Results for films with (001) faces: maximum atomic spin moment and work function

The table lists the maximum atomic spin moment and work function of 19 films with (001) faces, calculated with LDA in GPAW 26.7.0. The crystal structures come from a prior relaxation with PBEsol.

```
crystal          crystal structure                     film  max. spin moment of an atom (μB)  work function (eV)
CoPd(001)                        –   9 Å, Pd at the surface                              1.90               5.184
Co3Cu(001)                       –   8 Å, Cu at the surface                              1.63               5.295
FeCoMoB4(001)                    –  12 Å, Fe at the surface                              1.22               5.119
MgMn2CdGe2(001)                  –  13 Å, Cd at the surface                              1.95               4.378
NiPd(001)                        –   9 Å, Pd at the surface                              0.82               5.284
MgMnGe(001)                      –  13 Å, Mg at the surface                              1.87               3.698
V(001)                         bcc                    5.9 Å                              0.52               4.001
FeCo(001)                        –   8 Å, Fe at the surface                              2.49               5.204
Co2PdPt(001)                     –   9 Å, Pt at the surface                              1.87               5.636
Fe(001)                        fcc                    3.4 Å                              2.51               5.089
FeCo3(001)                       –   8 Å, Fe at the surface                              2.51               5.425
Ti3O5(001)                       –  10 Å, Ti at the surface                              0.00               3.559
MnZn2Se3(001)                    –   8 Å, Zn at the surface                              3.71               4.701
TiCoCu(001)                      –   9 Å, Co at the surface                              0.41               4.537
CoRu(001)                        –   8 Å, Ru at the surface                              1.60               5.645
Ni(001)                        fcc                    8.7 Å                              0.73               5.311
Ni2PdPt(001)                     –   9 Å, Pt at the surface                              0.76               5.762
MnSe(001)                        –   8 Å, Mn at the surface                              3.97               4.596
MnAlGe(001)                 P4/nmm                   17.5 Å                              1.87               4.748
```

Across these crystals, knowing the work function tells little about the maximum atomic spin moment. For the 5 crystals that contain manganese, the mean maximum atomic spin moment comes to 2.67 μB. The remaining crystals average 1.35 μB. For MnZn2Se3(001) and MnAlGe(001), the maximum atomic spin moment differs clearly (3.71 μB and 1.87 μB), although the work function is nearly the same (4.701 eV and 4.748 eV).